Below are maximum shift of a host atom, density of states near the Fermi level and outward shift of the neighbours for 9 gallium vacancies. All numbers come from our own PBEsol calculations in VASP 6.6.1.

| crystal | crystal structure | defect | max. shift of a host atom (Å) | DOS within 0.4 eV of the Fermi level (states/eV per atom) | mean outward shift of neighbours (Å) |
|---|---|---|---|---|---|
| Ga2PN | R3m | Ga vacancy (next to 3 N and 1 P), cell of 27 atoms | 0.444 | 0.226 | 0.251 |
| GaInSbP | R3m | Ga vacancy, cell of 27 atoms | 2.263 | 0.174 | −0.513 |
| Ga6AsP2N3 | Cm | Ga vacancy (site 1 of 6), cell of 23 atoms | 0.486 | 0.207 | −0.376 |
| AlGa | C2/m | Ga vacancy, cell of 35 atoms | 0.167 | 0.401 | −0.076 |
| AlGaCu | half-Heusler | Ga vacancy, cell of 23 atoms | 0.024 | 0.309 | 0.015 |
| Ga3SbAsP | P3m1 | Ga vacancy (next to 3 P and 1 Sb), cell of 23 atoms | 2.075 | 0.146 | −0.504 |
| GaInTe2 | R-3m | Ga vacancy, cell of 27 atoms | 0.106 | 0.375 | −0.027 |
| Al6Ga | C2/m | Ga vacancy, cell of 34 atoms | 0.167 | 0.405 | −0.065 |
| Ga2SbP | P3m1 | Ga vacancy (next to 3 P and 1 Sb), cell of 35 atoms | 0.523 | 0.190 | −0.188 |

Among these crystals, the Ga vacancy in Al6Ga shows the highest density of states near the Fermi level (0.405 states/eV per atom), while the Ga vacancy in Ga3SbAsP shows the lowest (0.146 states/eV per atom). The density of states near the Fermi level and the maximum shift of a host atom tend to move in opposite directions: a higher density of states near the Fermi level usually comes with a smaller maximum shift of a host atom. Compare the Ga vacancy in Al6Ga with the Ga vacancy in AlGaCu: the density of states near the Fermi level of the Ga vacancy in Al6Ga is higher (0.405 states/eV per atom against 0.309 states/eV per atom), and still its maximum shift of a host atom is larger, at 0.167 Å against 0.024 Å. For the 5 entries that contain phosphorus, the mean density of states near the Fermi level comes to 0.189 states/eV per atom. The other entries give 0.372 states/eV per atom.